Crystals that contain antimony: minimum direct gaps

Calculations with HSE06 in VASP give the minimum direct gaps of the 20 crystals that contain antimony shown in the table. Before the calculations, each structure was relaxed using PBEsol. Note on the columns: the mean atomic mass is obtained from the formula, not from the calculations.

| crystal | minimum direct gap (eV) | mean atomic mass (u) |
|---|---|---|
| NaSbF6 (Fm-3m) | 7.3 | 32.3 |
| Na3Sb (P6_3/mmc) | 1.1 | 47.7 |
| KSbO2 (C2/c) | 2.9 | 48.2 |
| V2AuSbO7 (C2) | 2.9 | 48.4 |
| Al3SbAsP (Imm2) | 1.9 | 51.4 |
| Ca4SbAsO (I4mm) | 2.1 | 53.3 |
| Al4SbAs3 (P-43m) | 1.4 | 56.8 |
| Ta3SbO10 (P4mm) | 3.1 | 58.9 |
| Ga6SbAs3P2 (Cm) | 1.2 | 68.9 |
| ScCdSbS (R3m) | 1.1 | 77.8 |
| GaIn3SbP3 (Pmm2) | 0.6 | 78.6 |
| Al4GaSb5 (R3m) | 1.4 | 78.6 |
| AlGaIn2SbAs3 (Pmm2) | 1.0 | 84.1 |
| YNiSb (half-Heusler) | 1.6 | 89.8 |
| KCdSb (P4/nmm) | 0.4 | 91.1 |
| Ga2InSb2As (P3m1) | 0.6 | 95.5 |
| BaSrSbCl (P4/mmm) | 0.2 | 95.5 |
| In5SbAs4 (I-4m2) | 0.3 | 99.6 |
| Al2In3Sb5 (I-4m2) | 1.1 | 100.7 |
| LiIn3Sb2Te2 (P-4m2) | 1.0 | 106.3 |

Reading down the minimum direct gap column, the largest value is that of NaSbF6, 7.3 eV, and the smallest value is that of BaSrSbCl, 0.2 eV. The mean atomic mass and the minimum direct gap tend to run in opposite directions: where the mean atomic mass is higher, the minimum direct gap is usually smaller. The trend does not hold for every pair. Ta3SbO10 has the higher mean atomic mass (58.9 u against 47.7 u), yet its minimum direct gap is larger than that of Na3Sb (3.1 eV against 1.1 eV).